**Calculated static permittivity and band gap for crystals of two elements**

Calculations with PBEsol in the unnamed plane-wave code provide the static permittivity and band gap of 14 crystals of two elements, which are given in the table below. Band gaps calculated with PBEsol are usually smaller than measured ones.

```
crystal	static relative permittivity	band gap (eV)
BaI2 (Pnma)	11.8	3.15
Mg2C3 (Pnnm)	10.8	1.58
HfO2 (Pca2_1)	22.3	4.34
HfO2 (Pbcn)	23.0	4.68
GeO2 (rutile)	14.1	1.57
BSb (zinc blende)	12.0	0.66
CaF2 (P4/mmm)	10.9	5.04
Nb2O5 (Pbam)	19.1	2.55
AgCl (rock salt)	12.4	0.72
LaBr3 (P6_3/m)	9.7	3.14
MgBr2 (rutile)	9.7	3.10
CaSe (P6_3/mmc)	8.0	2.31
TeO2 (P2_12_12_1)	17.5	2.91
Li2O (antifluorite)	7.5	4.88
```

No clear connection between the band gap and the static permittivity can be seen among these crystals. Separating the 6 crystals that contain oxygen from the others gives mean static permittivities of 17.2 and 10.7, respectively.